Below are 10 crystals of space group P-43m that contain phosphorus with their band gap, density and lattice parameter a. The values come from PBE+D3 calculations run in SIESTA 5.4.2. No calculation lies behind the mean atomic mass. It follows directly from the formula.

```
crystal	band gap (eV)	density (g/cm³)	a (Å)	mean atomic mass (u)
In4As3P	0.000	5.22	6.104	89.38
In4SbP3	0.000	4.90	6.114	84.25
GaIn3P4	0.764	4.48	5.841	67.26
Ga4As3P	0.644	4.85	5.678	66.83
In4PN3	0.000	5.99	5.284	66.53
AlIn3P4	1.244	4.15	5.832	61.92
In3BP4	0.522	4.54	5.597	59.90
Ga4AsP3	1.298	4.31	5.561	55.84
Al3GaP4	1.625	2.74	5.502	34.32
Al4PN3	0.000	2.94	4.676	22.62
```

Where the lattice parameter a is larger, the mean atomic mass is mostly higher too. Compare In3BP4 with In4PN3. With 5.597 Å against 5.284 Å, In3BP4 has the larger lattice parameter a. Its mean atomic mass, however, is lower, at 59.90 u against 66.53 u. At one end of the lattice parameter a column stands In4SbP3 with 6.114 Å. At the other end stands Al4PN3 with 4.676 Å. The mean lattice parameter a is 5.795 Å for the 6 crystals that contain indium and 5.354 Å for all others.